**Band gap and ionisation energy for a set of films with (100) faces**

The table lists band gap and ionisation energy for 8 films with (100) faces. All values were calculated with PBE in Quantum ESPRESSO 7.5.

| crystal | crystal structure | film | band gap (eV) | ionisation energy (eV) |
|---|---|---|---|---|
| TiO2(100) | Pbcn | 4.6 Å | 3.09 | 7.9 |
| ZrO2(100) | – | 9 Å, Zr at the surface | 2.88 | 5.1 |
| SiO2(100) | Pna2_1 | 10.3 Å | 2.32 | 7.0 |
| Rb2S3(100) | Cmc2_1 | 11.3 Å | 1.37 | 4.4 |
| K2S3(100) | Cmc2_1 | 14.7 Å | 1.30 | 4.7 |
| CdPbTe2(100) | Pmn2_1 | 4.6 Å | 1.03 | 5.1 |
| Al3AsP2(100) | Pmn2_1 | 9.9 Å | 0.97 | 5.6 |
| SnO2(100) | P4_2/nmc | 10.8 Å | 0.36 | 6.7 |

At 3.09 eV, the band gap of TiO2(100) is the largest in the table. The smallest is that of SnO2(100), at 0.36 eV. The ionisation energy and the band gap vary independently of each other in this set, as far as can be seen. A mean band gap of 2.16 eV is found for the 4 crystals that contain oxygen, against 1.17 eV for the rest.